Crystals of space group P3_121: birefringence, lattice parameter a, static permittivity and maximum zone-centre phonon frequency without LO shift from calculation

For 9 crystals of space group P3_121, the birefringence, lattice parameter a, static permittivity and maximum zone-centre phonon frequency without LO shift were computed with PBEsol in VASP, and the results appear in the table.

\begin{tabular}{lrrrr}
\hline
crystal & birefringence, extraordinary less ordinary index & a (Å) & static relative permittivity & max. phonon at Γ, no LO shift (cm⁻¹) \\
\hline
B2O3 & -0.018 & 4.351 & 6 & 1452 \\
Al2O3 & 0.006 & 5.066 & 8 & 960 \\
AlPO4 & 0.010 & 4.987 & 5 & 1199 \\
BPO4 & 0.017 & 4.493 & 6 & 1260 \\
GaPO4 & 0.020 & 4.924 & 6 & 1152 \\
ZrO2 & 0.024 & 6.197 & 5 & 922 \\
GeO2 & 0.031 & 4.988 & 6 & 902 \\
CO2 & 0.045 & 4.028 & 8 & 1178 \\
S & 0.854 & 4.436 & 6 & 473 \\
\hline
\end{tabular}

At one end of the range was B2O3, with a maximum zone-centre phonon frequency without LO shift of 1452 cm⁻¹. At the other was S, with 473 cm⁻¹. The birefringence and the maximum zone-centre phonon frequency without LO shift tended to move in opposite directions in this table.

A counterexample came from BPO4 and Al2O3: with 0.017 the birefringence of BPO4 was higher than the 0.006 of Al2O3, but its maximum zone-centre phonon frequency without LO shift of 1260 cm⁻¹ was higher than 960 cm⁻¹. Along the series BPO4 1260 cm⁻¹, AlPO4 1199 cm⁻¹, GaPO4 1152 cm⁻¹, in which one element moved down a group of the periodic table, the maximum zone-centre phonon frequency without LO shift fell at every step.